## Computed longitudinal speed of sound, Poisson's ratio and transverse speed of sound across crystals that contain platinum

The table below lists longitudinal speed of sound, Poisson's ratio and transverse speed of sound for 9 crystals that contain platinum, all calculated at the MACE-MPA-0 level with MACE.

```
crystal         structure  longitudinal speed of sound (km/s)  Poisson's ratio  transverse speed of sound (km/s)
FeNi2Pt              Cmmm                                 5.1             0.32                              2.62
CoNiPdPt             P2/m                                 5.0             0.31                              2.61
Ni2PdPt              Pmmm                                 4.8             0.32                              2.48
Zr2Pt2Si3Ge          Pmm2                                 4.8             0.30                              2.54
Cu3AgPt2               Pm                                 4.2             0.35                              2.03
PdPt3Sb8              R-3                                 3.8             0.29                              2.08
PdPt3Bi3Sb5            P1                                 3.5             0.33                              1.78
PdPt3Te8              R-3                                 3.3             0.34                              1.63
CdPtPb       half-Heusler                                 2.5             0.39                              1.08
```

As a rule, a higher Poisson's ratio goes along with a lower transverse speed of sound in this table. The trend does not hold for FeNi2Pt and PdPt3Sb8. Although FeNi2Pt has the higher Poisson's ratio (0.32 against 0.29), its transverse speed of sound is higher: 2.62 km/s against 2.08 km/s.